We consider 11 crystals that contain oxygen. Their volume per atom, minimum direct gap and density were computed in GPAW at the r2SCAN level and are listed below. The column for mean atomic mass is taken from the formula alone, not from the calculations.

| crystal | structure | volume per atom (Å³) | mean atomic mass (u) | minimum direct gap (eV) | density (g/cm³) |
|---|---|---|---|---|---|
| NbAlSi2O8 | I-4m2 | 9.733 | 25.34 | 4.02 | 4.3 |
| NiSnO3 | R-3 | 11.079 | 45.08 | 2.00 | 6.8 |
| ZrHfO4 | P2_1 | 11.636 | 55.62 | 4.33 | 7.9 |
| BaNaTiNbO6 | F-43m | 12.537 | 39.71 | 2.08 | 5.3 |
| VIn2PO8 | Amm2 | 12.840 | 36.63 | 3.74 | 4.7 |
| Ba2HfTiO6 | P4mm | 13.886 | 59.70 | 2.96 | 7.1 |
| BaSrZr2O6 | Cmmm | 14.460 | 50.34 | 3.99 | 5.8 |
| KPH2SeO3 | Cm | 14.966 | 24.88 | 4.61 | 2.8 |
| AlPO4 | I-4 | 15.319 | 20.33 | 6.52 | 2.2 |
| AlTlO2 | Fd-3m | 16.129 | 65.84 | 2.83 | 6.8 |
| ZnSnO2 | Imma | 17.211 | 54.02 | 2.14 | 5.2 |

Of all entries, ZnSnO2 has the largest volume per atom (17.211 Å³). At the other end stands NbAlSi2O8, with 9.733 Å³. Knowing the volume per atom of a crystal in this table does not tell us much about its density. The density of a crystal follows from two quantities. One is the mean atomic mass, the other the volume per atom. Their quotient, in u per Å³, times 1.6605 gives g/cm³.